### Table of mean nearest-neighbour distance, density and minimum direct gap for crystals that contain oxygen

This table covers 11 crystals that contain oxygen. For each, it gives the mean nearest-neighbour distance, density and minimum direct gap. We calculated them with RPBE in SIESTA.

\begin{tabular}{lrrrr}
\hline
crystal & structure & mean nearest-neighbour distance (Å) & density (g/cm³) & minimum direct gap (eV) \\
\hline
GaInO3 & R32 & 2.087 & 6.4 & 1.34 \\
BaZrO3 & cubic perovskite & 2.307 & 5.9 & 3.35 \\
La2AlBiO6 & P-6m2 & 2.190 & 6.1 & 2.85 \\
TaNbTl6O8 & Amm2 & 2.242 & 7.5 & 1.37 \\
Si3GeO8 & P3 & 1.646 & 2.4 & 4.47 \\
Li2CO3 & C2/m & 1.587 & 2.1 & 4.64 \\
YAlO3 & cubic perovskite & 2.023 & 5.2 & 3.51 \\
Cs2TaNbO6 & P4/mmm & 2.254 & 7.3 & 1.34 \\
SrHfO3 & I4/mcm & 2.215 & 7.3 & 4.07 \\
SiCO4 & Cc & 1.435 & 2.7 & 6.75 \\
Ba2TaAlO6 & Fm-3m & 2.185 & 7.2 & 3.54 \\
\hline
\end{tabular}

- The density is highest for TaNbTl6O8, at 7.5 g/cm³. It is lowest for Li2CO3, at 2.1 g/cm³.
- Crystals with a larger mean nearest-neighbour distance mostly have a higher density as well.
- An exception is BaZrO3. Its mean nearest-neighbour distance of 2.307 Å is larger than the 2.215 Å of SrHfO3. Its density of 5.9 g/cm³ is lower than the 7.3 g/cm³ of SrHfO3.
- We can split the table in two. The 3 crystals that contain tantalum average 7.3 g/cm³ in density. The others average 4.8 g/cm³.